**A table of elastic constant C13, Debye temperature, formation energy and elastic constant C12 for crystals of space group P4/mmm**

We calculated the elastic constant C13, Debye temperature, formation energy and elastic constant C12 of 10 crystals of space group P4/mmm with PBE. The calculations used CP2K 2026.2. The table gives the results.

```
crystal    C13 (GPa)  elastic Debye temperature (K)  formation energy (eV/atom)  C12 (GPa)
KNaTa2O6          74                          591.2                       -2.73         77
Ba2ZrSnO6         74                          501.8                       -2.69         73
ZrHfPb2O6         90                          418.0                       -2.53        123
Al4CuPt           86                          346.0                       -0.53         69
HfRu2Ge          120                          320.2                       -0.52        156
TiNbRu2          182                          403.0                       -0.48        144
TiAl              84                          550.5                       -0.41         62
Li2InPb           23                          181.7                       -0.27         11
AlTlSeS           45                          187.0                       -0.26         42
Pd2SiGe          120                          218.0                       -0.21        117
```

The formation energy largely runs against the Debye temperature. Crystals with a higher Debye temperature mostly show a lower formation energy. An exception is TiAl. Its Debye temperature of 550.5 K is higher than the 346.0 K of Al4CuPt. Its formation energy of -0.41 eV/atom is higher than the -0.53 eV/atom of Al4CuPt.

Pd2SiGe has the highest formation energy, -0.21 eV/atom. KNaTa2O6 has the lowest formation energy, -2.73 eV/atom. The 3 crystals that contain oxygen have a mean formation energy of -2.65 eV/atom. The others have a mean of -0.38 eV/atom.